For 11 sodium-doped crystals, the change in volume per atom and distance to the site's neighbours were calculated with r2SCAN using VASP, and the values are given below.

| crystal | crystal structure | defect | change in volume (%) | mean distance to neighbours (Å) |
|---|---|---|---|---|
| Sr3Sc2O6 | I4/mmm | Na-doped, cell of 33 atoms | −0.441 | 2.6646 |
| Ir | fcc | Na-doped, cell of 27 atoms | 0.219 | 2.7330 |
| RbKH2 | P4/mmm | Na-doped, cell of 32 atoms | −2.040 | 2.7417 |
| KMgF3 | cubic perovskite | Na-doped, cell of 35 atoms | −1.005 | 2.7677 |
| Mo | bcc | Na-doped, cell of 32 atoms | 0.192 | 2.7914 |
| SrZrPI | R3m | Na-doped, cell of 28 atoms | −0.958 | 2.8516 |
| MgHgTe2 | R3m | Na-doped, cell of 28 atoms | 0.934 | 2.9672 |
| MgTe | wurtzite | Na-doped, cell of 36 atoms | 1.225 | 3.0137 |
| SrS | rock salt | Na-doped, cell of 32 atoms | −0.538 | 3.0465 |
| K2PdCl4 | P4/mmm | Na-doped, cell of 28 atoms | −2.295 | 3.0887 |
| In | bcc | Na-doped, cell of 32 atoms | −0.115 | 3.3658 |

The smallest change in volume per atom was calculated for Na-doped K2PdCl4 and the largest for Na-doped MgTe, with values of −2.295 % and 1.225 % respectively. In this set, the distance to the site's neighbours and the change in volume per atom appear to be unrelated.